### Calculated net spin moments per atom of crystals that contain silicon

Below you will find 6 crystals that contain silicon, together with their net spin moments per atom. These numbers were calculated using SIESTA and LDA. Note for beginners: the structures were not relaxed with the same method. That step was done beforehand with PBE. Unlike the other columns, the mean atomic mass is simply worked out from the formula of each crystal.

```
crystal	structure	mean atomic mass (u)	net moment per atom (μB)
CoRuSi2	P2_1	54.04	0.000
TiPd6Si3Ge3	P3m1	76.04	0.065
GaFe2Ag4Si	R-3m	80.12	0.767
Fe3Ni3Si2	Pmmm	49.97	0.795
Co2SiO4	spinel	29.99	0.857
MnCoSi	Pnma	47.32	1.082
```

The net spin moment per atom and the mean atomic mass tend to move in opposite directions in this table, although not without exception. Compare GaFe2Ag4Si with CoRuSi2. Although GaFe2Ag4Si has the larger net spin moment per atom of the two (0.767 μB and 0.000 μB), its mean atomic mass of 80.12 u is higher than the 54.04 u of CoRuSi2. The net spin moment per atom ranges from 0.000 μB for CoRuSi2 up to 1.082 μB for MnCoSi.